**Calculated maximum zone-centre phonon frequency without LO shift and lattice parameter c of crystals of space group Pmmm that contain mercury**

Using UPET with PET-MAD-S 1.6, we calculated the maximum zone-centre phonon frequency without LO shift and lattice parameter c of 6 crystals of space group Pmmm that contain mercury. Here are the numbers.

| crystal | max. phonon at Γ, no LO shift (cm⁻¹) | c (Å) |
|---|---|---|
| Hg3SnTe2Se2 | 137.52 | 8.4566 |
| Hg4SeS3 | 228.57 | 7.8809 |
| CdHg2SnSe4 | 149.88 | 8.1912 |
| CdHg2SnTe4 | 115.79 | 8.6988 |
| CdHg2SnS4 | 238.78 | 7.8930 |
| ZnCu2Hg | 192.03 | 6.0620 |

The lattice parameter c is largest for CdHg2SnTe4 (8.6988 Å) and smallest for ZnCu2Hg (6.0620 Å). Crystals with a higher maximum zone-centre phonon frequency without LO shift tend to have a smaller lattice parameter c, though not in every case.

For CdHg2SnS4 against ZnCu2Hg it works the other way: the higher maximum zone-centre phonon frequency without LO shift belongs to CdHg2SnS4 (238.78 cm⁻¹ against 192.03 cm⁻¹), but the lattice parameter c of CdHg2SnS4 is larger (7.8930 Å against 6.0620 Å). For the series CdHg2SnS4 7.8930 Å, CdHg2SnSe4 8.1912 Å, CdHg2SnTe4 8.6988 Å, replacing the element with the next one down the group raises the lattice parameter c every time.